This table lists the mean nearest-neighbour distance and formation energy of 9 crystals of three elements, calculated with PBEsol in GPAW. The mean atomic mass isn't a calculated result. It follows directly from the formula.

| crystal | structure | mean nearest-neighbour distance (Å) | mean atomic mass (u) | formation energy (eV/atom) |
|---|---|---|---|---|
| SiGe5C2 | P3m1 | 2.13 | 51.91 | 0.52 |
| GeBi2Te4 | I-4m2 | 3.00 | 143.00 | −0.05 |
| WSiGe | Cmcm | 2.63 | 94.85 | −0.22 |
| NiPtSi4 | R-3m | 2.37 | 61.02 | −0.43 |
| BaGa2Au3 | P-3m1 | 2.79 | 144.61 | −0.49 |
| NaPN2 | I-42d | 1.84 | 20.49 | −0.72 |
| TaMoN | P4/nmm | 2.17 | 96.97 | −0.90 |
| Li4TiS4 | I-42m | 2.35 | 22.65 | −1.33 |
| MgZn2O3 | P-3m1 | 2.12 | 33.84 | −1.83 |

Crystals with a higher mean atomic mass tend to have a larger mean nearest-neighbour distance as well. SiGe5C2 doesn't follow this tendency: its mean atomic mass is higher than that of Li4TiS4 (51.91 u against 22.65 u), yet its mean nearest-neighbour distance is smaller (2.13 Å against 2.35 Å). TaMoN and NiPtSi4 also go against the trend. TaMoN has the higher mean atomic mass (96.97 u against 61.02 u), yet its mean nearest-neighbour distance is smaller (2.17 Å against 2.37 Å). The mean nearest-neighbour distance ranges from 1.84 Å for NaPN2 up to 3.00 Å for GeBi2Te4.